For 9 point defects in crystals that contain sulfur, we calculated the maximum shift of a host atom, outward shift of the neighbours and defect formation energy with PBE, using VASP, and the results are collected in the table below.

\begin{tabular}{lrrrrr}
\hline
crystal & crystal structure & defect & max. shift of a host atom (Å) & mean outward shift of neighbours (Å) & defect formation energy (eV) \\
\hline
TaS2 & – & S vacancy, sheet, cell of 35 atoms & 1.5 & 0.4 & 1.10 \\
Lu2CdS4 & spinel & Lu vacancy, cell of 27 atoms & 1.0 & 0.3 & 8.08 \\
Zn2BeTeS2 & Imm2 & Te-on-S antisite (next to 4 Zn), cell of 30 atoms & 0.3 & 0.2 & 1.02 \\
Al5AgS8 & F-43m & Ag-on-S antisite (next to 1 Ag and 3 Al), cell of 28 atoms & 0.7 & 0.2 & 3.93 \\
MnS & R-3m & Mn vacancy, cell of 27 atoms & 0.2 & 0.1 & 1.02 \\
Mg2ZnS3 & Immm & Mg vacancy, cell of 29 atoms & 0.3 & 0.1 & 4.75 \\
MgZn3HgS5 & R3m & Zn vacancy (site 1 of 3), cell of 29 atoms & 0.2 & 0.0 & 3.86 \\
Zn2CdS3 & R3 & Cd vacancy (site 2 of 2), cell of 23 atoms & 0.1 & -0.1 & 3.78 \\
Sb4Te3S3 & – & S-on-Te antisite (site 1 of 3), sheet, cell of 20 atoms & 0.4 & -0.1 & -0.38 \\
\hline
\end{tabular}

As a rule, though not without exceptions, a larger outward shift of the neighbours goes along with a larger maximum shift of a host atom in this set. An exception is the Mn vacancy in MnS: its outward shift of the neighbours is larger than that of the S-on-Te antisite in Sb4Te3S3 (0.1 Å against −0.1 Å), yet its maximum shift of a host atom is smaller (0.2 Å against 0.4 Å).